With rev-vdW-DF2 in VASP 6.6.1, the maximum atomic spin moment and maximum shift of a host atom were calculated for 12 point defects in crystals that contain tungsten. The results are listed in the table.

| crystal | crystal structure | defect | max. spin moment of an atom (μB) | max. shift of a host atom (Å) |
|---|---|---|---|---|
| W3MoTe4S4 | P3m1 | Mo interstitial, cell of 37 atoms | 0.00 | 1.042 |
| NbReW2S8 | Pmm2 | Re-on-S antisite (site 3 of 4), cell of 24 atoms | 0.69 | 0.204 |
| WMoTe2Se2 | P3m1 | Mo-on-Te antisite (next to 3 W), cell of 24 atoms | 1.16 | 0.163 |
| WMo3Te8 | Pmm2 | Mo-on-Te antisite (site 3 of 4), cell of 24 atoms | 0.00 | 0.199 |
| W3MoS8 | Pmm2 | Mo-on-S antisite (site 2 of 4), cell of 24 atoms | 1.61 | 0.065 |
| W3MoSe8 | Pmm2 | Mo-on-Se antisite (site 1 of 4), cell of 24 atoms | 1.45 | 0.098 |
| WMoSe4 | P-6m2 | Mo-on-Se antisite (next to 3 W), cell of 24 atoms | 1.44 | 0.095 |
| WMo3S8 | Pmm2 | Mo-on-S antisite (site 3 of 4), cell of 24 atoms | 1.60 | 0.082 |
| WMo3Se8 | P-6m2 | Mo-on-Se antisite (site 1 of 4), cell of 36 atoms | 1.34 | 0.151 |
| WMoO6 | Amm2 | F interstitial, cell of 33 atoms | 0.38 | 0.285 |
| WMoS4 | P-6m2 | W-on-S antisite (next to 3 Mo), cell of 24 atoms | 1.31 | 0.090 |
| WS2 | P6_3/mmc | W-on-S antisite, cell of 24 atoms | 1.29 | 0.089 |

A tendency is seen between maximum atomic spin moment and maximum shift of a host atom. Where the maximum atomic spin moment is larger, the maximum shift of a host atom is mostly smaller. Against this tendency, the maximum shift of a host atom of the Mo-on-Se antisite in W3MoSe8 (0.098 Å) is larger than that of the W-on-S antisite in WS2 (0.089 Å), although the Mo-on-Se antisite in W3MoSe8 has a larger maximum atomic spin moment (1.45 μB against 1.29 μB). If only the 3 crystals that contain tellurium are taken, the mean maximum atomic spin moment is 0.39 μB. For the others, the mean is 1.23 μB.